Using VASP 6.6.1, the densities of states near the Fermi level of 10 crystals of space group C2/m were calculated with LDA. The results are set out in the table below. The geometries were not relaxed with the method used here but beforehand with rVV10. Note the difference in kind: the mean atomic mass comes from the formula, not from the calculations.

```
crystal	mean atomic mass (u)	DOS within 0.2 eV of the Fermi level (states/eV per atom)
AlBSb2	70.33	0.131
B2AsN	27.64	0.148
Pt2MoS6	75.39	0.526
NbPtSe2S2	85.01	0.593
TaPtSe2S2	99.68	0.544
TaPt2S6	84.83	0.580
PtWSe2S2	100.16	0.482
AlBAs2	46.91	0.112
VPtSe2S2	78.01	0.464
SiSeBr2	66.72	0.278
```

The highest density of states near the Fermi level in the table belongs to NbPtSe2S2, at 0.593 states/eV per atom, and the lowest to AlBAs2, at 0.112 states/eV per atom. As a rule, though not always, the crystals whose mean atomic mass is higher are also those whose density of states near the Fermi level is higher. Not every pair fits, however. For PtWSe2S2 and TaPt2S6 the mean atomic mass is 100.16 u and 84.83 u, and the density of states near the Fermi level is 0.482 states/eV per atom and 0.580 states/eV per atom, so the higher mean atomic mass here goes with the lower density of states near the Fermi level. In the series VPtSe2S2 0.464 states/eV per atom, NbPtSe2S2 0.593 states/eV per atom, TaPtSe2S2 0.544 states/eV per atom, only one element changes, moving down its group, but the density of states near the Fermi level neither rises nor falls all the way.